We calculated the volume per atom, minimum direct gap and formation energy of 10 crystals of space group Pmm2 that contain oxygen with PBEsol, using the unnamed plane-wave code. The table collects the results.

| crystal | volume per atom (Å³) | minimum direct gap (eV) | formation energy (eV/atom) |
|---|---|---|---|
| ZrPbBi2O6 | 17.212 | 1.066 | -1.678 |
| HfPbBi2O6 | 17.017 | 1.026 | -1.688 |
| TiPbBi2O6 | 16.891 | 1.563 | -1.658 |
| ZnCdSn2O4 | 14.926 | 1.236 | -1.134 |
| BaSrHfPbO6 | 14.713 | 1.917 | -2.559 |
| SrHfTiPbO6 | 13.155 | 2.889 | -2.890 |
| SrTaNO2 | 13.054 | 0.967 | -2.437 |
| Ta2NbPO10 | 11.388 | 0.870 | -2.400 |
| Hf3SnO8 | 11.120 | 2.805 | -3.036 |
| Hf2TiGeO8 | 10.396 | 1.415 | -2.817 |

The volume per atom ranges from 10.396 Å³ for Hf2TiGeO8 up to 17.212 Å³ for ZrPbBi2O6. Crystals with a higher formation energy mostly have a larger volume per atom too. Compare ZnCdSn2O4 and ZrPbBi2O6. The formation energy of ZnCdSn2O4 is higher, -1.134 eV/atom against -1.678 eV/atom, but its volume per atom is smaller: 14.926 Å³ against 17.212 Å³. Ta2NbPO10 against BaSrHfPbO6 is another exception. Ta2NbPO10 has the higher formation energy, -2.400 eV/atom against -2.559 eV/atom, yet its volume per atom is smaller: 11.388 Å³ against 14.713 Å³. Mean volume per atom: 17.040 Å³ for the 3 crystals that contain bismuth, 12.679 Å³ for all others.